For 18 crystals of four elements, I give the band gaps below. These are calculated values, obtained with LAK as implemented in VASP. I used structures that had already been relaxed with PBEsol. The mean atomic mass is not a calculated result. It follows directly from the formula.

| crystal | structure | band gap (eV) | mean atomic mass (u) |
|---|---|---|---|
| SrZr2PbO6 | Fm-3m | 3.675 | 57.33 |
| BaZr2SnO6 | P4/mmm | 3.669 | 53.45 |
| MgZn5Se3S3 | Pm | 2.659 | 57.02 |
| Sr2TiPbO6 | Fm-3m | 2.413 | 52.63 |
| ZrHfPb3O7 | I4mm | 2.408 | 83.61 |
| TiSnPb2S6 | Amm2 | 1.487 | 77.33 |
| AlIn4As3P2 | C2 | 1.448 | 77.30 |
| AuBiTe2O8 | P2 | 1.377 | 65.76 |
| Mg2GeSnO6 | Cm | 1.062 | 33.59 |
| CsAuBr2Cl | Cm | 0.390 | 105.03 |
| Al2SnPbO6 | R32 | 0.327 | 47.59 |
| NbVIr2O8 | Imm2 | 0.301 | 54.69 |
| Hf2CoPt3Si4 | C222 | 0.000 | 111.35 |
| EuZn2BiP | P3m1 | 0.000 | 104.53 |
| LiMg2Mn3O8 | R3m | 0.000 | 24.88 |
| AlGa2SbN4 | P-42m | 0.000 | 43.03 |
| TiNbCrN3 | P-3m1 | 0.000 | 39.13 |
| TaNb2VO8 | C222 | 0.000 | 45.47 |

The crystals that contain zirconium, 3 in number, average 3.251 eV in band gap, while the rest average 0.764 eV. I find no clear link between the mean atomic mass and the band gap for these crystals.